Volume per atom and formation energy for a set of crystals of space group P-3m1 that contain lead

This table holds the volume per atom and formation energy that I calculated for 10 crystals of space group P-3m1 that contain lead. The calculations were done with PBE in VASP. I derived the mean atomic mass from each formula. It is not a calculated result.

```
crystal,mean atomic mass (u),volume per atom (Å³),formation energy (eV/atom)
SrMgNb2Pb2O9,57.1,13.4,-2.40
Ca2PbH6,32.6,14.1,-0.19
BaSr2Pb3O9,71.9,16.1,-1.63
Cs2RbPb3I9,141.0,52.2,-1.11
V2Al9Pb3,69.0,21.1,0.20
Zn2PbSe2S,88.0,21.5,-0.42
ZrTi2Pb3S9,73.1,23.7,-0.84
HgPb2Te2Se,158.2,31.5,-0.30
GePb2S3,97.2,24.6,-0.42
CdPb2Te3,151.6,33.1,-0.36
```

The highest formation energy in the table belongs to V2Al9Pb3 (0.20 eV/atom), the lowest to SrMgNb2Pb2O9 (-2.40 eV/atom). The formation energy and the volume per atom do not appear to be related in any clear way here.